The table below lists the formation energy, volume per atom and density of 20 crystals that contain yttrium, as calculated with PBEsol in VASP 6.6.1. Unlike the other columns, the mean atomic mass is obtained from the formula alone and was not calculated.

```json
[
  {"crystal": "YScF6", "structure": "Fm-3m", "formation energy (eV/atom)": -4.0472, "volume per atom (Å³)": 18.24, "density (g/cm³)": 2.820, "mean atomic mass (u)": 30.98},
  {"crystal": "Cs6YSc2As3Se3", "structure": "P-62m", "formation energy (eV/atom)": -0.6308, "volume per atom (Å³)": 40.05, "density (g/cm³)": 3.975, "mean atomic mass (u)": 95.86},
  {"crystal": "Y2Be3As4", "structure": "P-6m2", "formation energy (eV/atom)": -0.5077, "volume per atom (Å³)": 21.22, "density (g/cm³)": 4.388, "mean atomic mass (u)": 56.06},
  {"crystal": "YScAl3N5", "structure": "Imm2", "formation energy (eV/atom)": -1.3925, "volume per atom (Å³)": 10.31, "density (g/cm³)": 4.589, "mean atomic mass (u)": 28.48},
  {"crystal": "YAgSO", "structure": "P3m1", "formation energy (eV/atom)": -1.4890, "volume per atom (Å³)": 21.80, "density (g/cm³)": 4.662, "mean atomic mass (u)": 61.21},
  {"crystal": "YInB2N4", "structure": "R3m", "formation energy (eV/atom)": 0.2102, "volume per atom (Å³)": 11.11, "density (g/cm³)": 5.258, "mean atomic mass (u)": 35.17},
  {"crystal": "Sr2YInSe5", "structure": "Cmc2_1", "formation energy (eV/atom)": -1.6056, "volume per atom (Å³)": 26.77, "density (g/cm³)": 5.334, "mean atomic mass (u)": 85.98},
  {"crystal": "YSc4AlIn2N8", "structure": "C2/m", "formation energy (eV/atom)": -1.3087, "volume per atom (Å³)": 11.64, "density (g/cm³)": 5.681, "mean atomic mass (u)": 39.84},
  {"crystal": "YAl2InN4", "structure": "Pmm2", "formation energy (eV/atom)": -0.9455, "volume per atom (Å³)": 10.96, "density (g/cm³)": 5.943, "mean atomic mass (u)": 39.21},
  {"crystal": "YNbSeN2", "structure": "P-6m2", "formation energy (eV/atom)": -1.4197, "volume per atom (Å³)": 15.30, "density (g/cm³)": 6.268, "mean atomic mass (u)": 57.76},
  {"crystal": "YCuO3", "structure": "cubic perovskite", "formation energy (eV/atom)": -1.9424, "volume per atom (Å³)": 10.42, "density (g/cm³)": 6.388, "mean atomic mass (u)": 40.09},
  {"crystal": "LiYCu4", "structure": "F-43m", "formation energy (eV/atom)": -0.1829, "volume per atom (Å³)": 14.58, "density (g/cm³)": 6.643, "mean atomic mass (u)": 58.34},
  {"crystal": "Y2GaInN4", "structure": "P4/mmm", "formation energy (eV/atom)": -0.8142, "volume per atom (Å³)": 13.01, "density (g/cm³)": 6.676, "mean atomic mass (u)": 52.30},
  {"crystal": "YGaInN3", "structure": "P3m1", "formation energy (eV/atom)": -0.5715, "volume per atom (Å³)": 12.09, "density (g/cm³)": 7.220, "mean atomic mass (u)": 52.58},
  {"crystal": "YNi3", "structure": "R-3m", "formation energy (eV/atom)": -0.4075, "volume per atom (Å³)": 13.81, "density (g/cm³)": 7.967, "mean atomic mass (u)": 66.25},
  {"crystal": "LuYInNi2", "structure": "Amm2", "formation energy (eV/atom)": -0.5639, "volume per atom (Å³)": 19.13, "density (g/cm³)": 8.610, "mean atomic mass (u)": 99.22},
  {"crystal": "Y2Zn2AuPt", "structure": "P4mm", "formation energy (eV/atom)": -0.6532, "volume per atom (Å³)": 19.13, "density (g/cm³)": 10.137, "mean atomic mass (u)": 116.77},
  {"crystal": "LaYScTl9", "structure": "P3m1", "formation energy (eV/atom)": -0.2854, "volume per atom (Å³)": 25.78, "density (g/cm³)": 11.337, "mean atomic mass (u)": 176.02},
  {"crystal": "LuYOs4Si4", "structure": "Cmmm", "formation energy (eV/atom)": -0.7221, "volume per atom (Å³)": 16.27, "density (g/cm³)": 11.604, "mean atomic mass (u)": 113.71},
  {"crystal": "YCo3Ir2", "structure": "P6/mmm", "formation energy (eV/atom)": -0.1313, "volume per atom (Å³)": 14.72, "density (g/cm³)": 12.223, "mean atomic mass (u)": 108.36}
]
```

The largest volume per atom in the table is found for Cs6YSc2As3Se3, at 40.05 Å³, and the smallest volume per atom for YScAl3N5, at 10.31 Å³. If the crystals are compared pairwise, the one with the higher mean atomic mass mostly also has the larger volume per atom. The trend does not hold for YGaInN3 and YScF6: although YGaInN3 has the higher mean atomic mass of the two (52.58 u against 30.98 u), its volume per atom of 12.09 Å³ is smaller than the 18.24 Å³ of YScF6. If the crystals that contain selenium are taken separately, 3 in number, their mean volume per atom is found to be 27.37 Å³, compared with 15.54 Å³ for the remainder.

Calculations of this kind do not show whether all of these crystals can be made, and some of them exist only on paper.